Calculated band gap and mean nearest-neighbour distance for crystals that contain oxygen

Here are band gap and mean nearest-neighbour distance for 15 crystals that contain oxygen. Every value was calculated with rev-vdW-DF2, using VASP 6.6.1.

| crystal | band gap (eV) | mean nearest-neighbour distance (Å) |
|---|---|---|
| Pb3TeO6 (Cmcm) | 0.92 | 2.077 |
| CuSnO3 (Pmma) | 0.00 | 2.052 |
| TiTaPb2O6 (P4/mmm) | 0.00 | 2.147 |
| SnO (wurtzite) | 1.20 | 2.220 |
| Pb3O4 (P2_1/c) | 1.96 | 2.205 |
| PbTiO3 (R3m) | 2.13 | 2.006 |
| PdP6H12O4 (C2/m) | 0.00 | 1.481 |
| VClO (Pmmn) | 0.00 | 2.083 |
| MgGeO2 (Amm2) | 1.04 | 2.001 |
| NbCl3O (P4_2/mnm) | 2.38 | 2.194 |
| ZrWMoO8 (P3m1) | 3.22 | 1.803 |
| ZnGeO2 (Cmc2_1) | 1.31 | 1.910 |
| CdCuO2 (P4/nmm) | 0.00 | 2.064 |
| Bi2Se2O (P4/nmm) | 0.80 | 2.604 |
| Zn2Cu3Ge3O8 (P4mm) | 0.00 | 1.990 |

The largest mean nearest-neighbour distance in the table belongs to Bi2Se2O at 2.604 Å, and the smallest to PdP6H12O4 at 1.481 Å. Band gap and mean nearest-neighbour distance show no clear relation here.